For 10 films with (11-20) faces we now have work function, surface energy and density of states near the Fermi level, calculated at the PBEsol level in VASP 6.6.1. They are all in the table.

\begin{tabular}{lrrrrr}
\hline
crystal & crystal structure & film & work function (eV) & surface energy (J/m²) & DOS within 0.2 eV of the Fermi level (states/eV per atom) \\
\hline
Hf2HC(11-20) & R-3m & 9.8 Å & 3.4 & 2.94 & 0.52 \\
Nb2C(11-20) & CdI2 type & 4.7 Å & 3.5 & 3.25 & 0.85 \\
VAl(11-20) & WC type & 6.8 Å & 4.1 & 2.14 & 1.07 \\
TiWN2(11-20) & P-6m2 & 7.1 Å & 4.3 & 3.17 & 0.68 \\
RuW(11-20) & R-3m & 8.3 Å & 4.3 & 3.04 & 0.94 \\
ZnNiSn2(11-20) & P-3m1 & 4.2 Å & 4.5 & 0.98 & 0.62 \\
VSiC2(11-20) & R3m & 9.3 Å & 4.5 & 2.32 & 0.45 \\
Si5Ge4C(11-20) & R3m & 5.6 Å & 4.7 & 0.83 & 0.33 \\
Ge3C(11-20) & P-6m2 & 3.6 Å & 4.7 & 0.29 & 0.29 \\
SnTeSe(11-20) & P3m1 & 10.3 Å & 4.8 & 0.38 & 0.45 \\
\hline
\end{tabular}

Roughly speaking, work function runs against surface energy: a higher surface energy mostly goes with a smaller work function. TiWN2(11-20) and Hf2HC(11-20) don't fit this. The surface energy of TiWN2(11-20) is higher (3.17 J/m² vs. 2.94 J/m²), but its work function of 4.3 eV is larger than the 3.4 eV of Hf2HC(11-20).